For each of 10 crystals that contain tin, the density of states near the Fermi level, mean nearest-neighbour distance and density were calculated with PBEsol using Quantum ESPRESSO 7.5 and are given in the table below.

| crystal | DOS within 0.2 eV of the Fermi level (states/eV per atom) | mean nearest-neighbour distance (Å) | density (g/cm³) |
|---|---|---|---|
| Ge2Sn (C2/m) | 0.05 | 2.518 | 5.495 |
| ZnSnAs2 (R3m) | 0.07 | 2.498 | 5.543 |
| CaCdSn (P-62m) | 0.14 | 3.007 | 5.911 |
| Si2Ge2SnC (Imm2) | 0.24 | 2.225 | 4.840 |
| CuAgSn (I4mm) | 0.28 | 2.739 | 9.347 |
| Pt3Sn (Cu3Au type) | 0.30 | 2.830 | 18.242 |
| TiCo2Sn (Heusler) | 0.44 | 2.600 | 8.723 |
| Ni3Ag3Sn2 (Pmm2) | 0.60 | 2.703 | 10.078 |
| PtSn (P6/mmm) | 0.77 | 2.778 | 12.660 |
| Ta3Sn (Cu3Au type) | 0.97 | 2.954 | 15.070 |

Crystals with a higher density of states near the Fermi level mostly have a higher density as well. The tendency does not hold for Si2Ge2SnC and ZnSnAs2. Although Si2Ge2SnC has the higher density of states near the Fermi level, 0.24 states/eV per atom against 0.07 states/eV per atom, its density of 4.840 g/cm³ is lower than the 5.543 g/cm³ of ZnSnAs2. Of all entries, Ta3Sn has the highest density of states near the Fermi level (0.97 states/eV per atom). The lowest belongs to Ge2Sn (0.05 states/eV per atom).